I calculated the distance to the site's neighbours and change in volume per atom of 12 point defects in crystals that contain germanium with PBE, using CP2K, and the values are collected below.

```
crystal   crystal structure                                                             defect  mean distance to neighbours (Å)  change in volume (%)
WSiGe                    Cm                                                           16.7% Bi                           2.8432                 4.946
Pt2SiGe              P2_1/m                                                           12.5% Zn                           2.7761                 1.431
WGe2                 I4/mmm                                                           11.1% Ta                           2.7586                 0.680
SiGe15                 P3m1                                                           2.22% Bi                           2.7545                 1.869
Si3GeSn4                 Pm                                                           6.25% Sb                           2.7500                 0.541
SiGe2Sn                P3m1                                                           11.1% Sb                           2.6638                 0.367
SiGe5                  Imm2  In-doped, +1% biaxial strain in the (001) plane, cell of 30 atoms                           2.5908                 0.919
Ge4Sn                  Imm2                                                           6.25% As                           2.5642                 1.376
Si5GeSn4                R3m                                                              20% P                           2.5213                 0.414
SiGe5N8                  Pm                                                             20% Ce                           2.2495                 6.875
Ge                  diamond                                                            3.12% N                           2.1578                -3.011
Ge3N4                 I-43d                                          O-doped, cell of 28 atoms                           1.9664                 2.116
```

Across these crystals, the change in volume per atom shows no clear dependence on the distance to the site's neighbours. Of all entries, SiGe5N8 with 20% Ce shows the largest change in volume per atom, at 6.875 %, while the smallest change in volume per atom belongs to Ge with 3.12% N, at -3.011 %.